Crystals that contain oxygen: band gap and effective electron mass

For 9 crystals that contain oxygen we calculated the band gap and effective electron mass with LDA in Quantum ESPRESSO, and the table collects those values. One thing to keep in mind: the structures were relaxed beforehand with a different method, PBE.

| crystal | structure | band gap (eV) | electron mass (mₑ) |
|---|---|---|---|
| SiCO4 | C222_1 | 6.1 | 0.6 |
| Na2WO4 | spinel | 4.7 | 0.5 |
| ScTaPb2O6 | Amm2 | 2.8 | 0.4 |
| K3NbO8 | I-42m | 2.7 | 2.2 |
| Li2CdGeO4 | C222_1 | 2.3 | 0.4 |
| PbSbAsO6 | P312 | 1.9 | 0.4 |
| AlGaIn2O6 | R3 | 1.8 | 0.2 |
| NaIO4 | I4_1/a | 1.8 | 0.5 |
| GaInO3 | R32 | 1.3 | 0.2 |

Now compare effective electron mass with band gap: crystals with a larger effective electron mass mostly have a larger band gap too. Against the trend, NaIO4 has a larger effective electron mass than ScTaPb2O6, 0.5 mₑ against 0.4 mₑ, and a band gap that is smaller, 1.8 eV against 2.8 eV.

So the band gaps here, from LDA, are likely smaller than measured ones, as is usual for this method. These calculations do not settle whether the crystals can be made. Some of them have only ever existed on paper.